## Computed band gaps of crystals that contain oxygen

The values of band gaps below were calculated, not measured. They cover 9 crystals that contain oxygen and were obtained with optB86b-vdW in VASP. The geometries used here were relaxed with PBE first. The mean atomic mass column is derived from the formula alone.

| crystal | structure | band gap (eV) | mean atomic mass (u) |
|---|---|---|---|
| TiSiO4 | Pmn2_1 | 1.628 | 23.32 |
| CaFe4O8 | R-3m | 0.000 | 30.11 |
| Ta2O5 | Pmmn | 2.253 | 63.13 |
| Sr4HfO6 | R-3c | 3.737 | 56.81 |
| RbRu2SbO6 | P4/mmm | 0.000 | 50.54 |
| Ba2NbBiO6 | P4/mmm | 0.000 | 67.25 |
| MgAlInO4 | R3m | 2.483 | 32.87 |
| ZrHfPb2O6 | P4/mmm | 2.321 | 78.01 |
| Al2O3 | R-3c | 5.856 | 20.39 |

The band gap and the mean atomic mass show no clear relation in this table.